**Band gaps for a set of crystals that contain tin**

In the table below, 8 crystals that contain tin are listed together with their band gaps, which were calculated with HSEsol using VASP. The crystal structures had been relaxed with PBE before these calculations. The values of the mean atomic mass follow directly from the chemical formula and are not calculated results.

```
crystal,structure,band gap (eV),mean atomic mass (u)
Si2SnO6,C222,4.910,30.10
SnPbTeS,R3m,0.563,121.39
Hf3Si2Ge2SnO16,Pmm2,3.205,46.32
BaTiSnPbO6,Imm2,3.641,60.71
GeSnSe4,I-4,2.200,84.54
Ge3Sn7Pb2,P3m1,0.000,121.94
ZrGeSn2O8,Pmm2,2.050,44.11
MgSnO3,R32,3.584,38.20
```

Crystals with a larger band gap mostly have a lower mean atomic mass. This does not hold for BaTiSnPbO6 and ZrGeSn2O8. The band gap of BaTiSnPbO6 is larger (3.641 eV against 2.050 eV), but its mean atomic mass is higher (60.71 u against 44.11 u). Taken together, the 5 crystals that contain oxygen give a mean band gap of 3.478 eV, the remaining ones a mean of 0.921 eV.